Using PBEsol in the unnamed code, we calculated the change in volume per atom, distance to the site's neighbours and density of states near the Fermi level of 12 point defects in crystals that contain nitrogen, and the results are listed below.

```
crystal     crystal structure                                           defect  change in volume (%)  mean distance to neighbours (Å)  DOS within 0.4 eV of the Fermi level (states/eV per atom)
Sc4InN3              P6_3/mmc                       Zr-doped, cell of 48 atoms                 0.107                            2.159                                                       0.27
ZrN                      Immm  6.25% Hf, +3% biaxial strain in the (110) plane                −0.052                            2.273                                                       0.32
Hf3CN2                   Immm                       Cl-doped, cell of 30 atoms                 2.591                            2.502                                                       0.29
ZrHf2TiN4                C2/m                        S-doped, cell of 32 atoms                 2.994                            2.425                                                       0.37
Hf2Ti4C3N3                 Cm                        P-doped, cell of 24 atoms                 3.992                            2.317                                                       0.33
ZrHfTiN3                 Imm2                        O-doped, cell of 30 atoms                 0.210                            2.312                                                       0.39
NbMoN2                  P-6m2                       Sb-doped, cell of 36 atoms                 2.344                            2.330                                                       0.36
Zr2HfTi2N5                 Cm                        C-doped, cell of 30 atoms                 0.499                            2.229                                                       0.37
CrMo3N4                 P-3m1                       Al-doped, cell of 32 atoms                 0.308                            2.035                                                       0.46
HfNb3Mo2N6               P3m1                       Bi-doped, cell of 48 atoms                 2.194                            2.367                                                       0.36
AlGa4P2N3                 R3m                        C-doped, cell of 30 atoms                −0.468                            2.001                                                       0.07
Hf3Nb5N8                 Pmm2                       As-doped, cell of 32 atoms                 4.214                            2.406                                                       0.32
```

Of all entries, As-doped Hf3Nb5N8 has the largest change in volume per atom at 4.214 %, and C-doped AlGa4P2N3 has the smallest change in volume per atom at −0.468 %. In most cases, the crystals with a larger change in volume per atom also show a larger distance to the site's neighbours. Exceptions exist. Take Al-doped CrMo3N4: its change in volume per atom, 0.308 %, is larger than that of ZrN with 6.25% Hf, −0.052 %. Yet its distance to the site's neighbours, 2.035 Å, is smaller than that of ZrN with 6.25% Hf, 2.273 Å.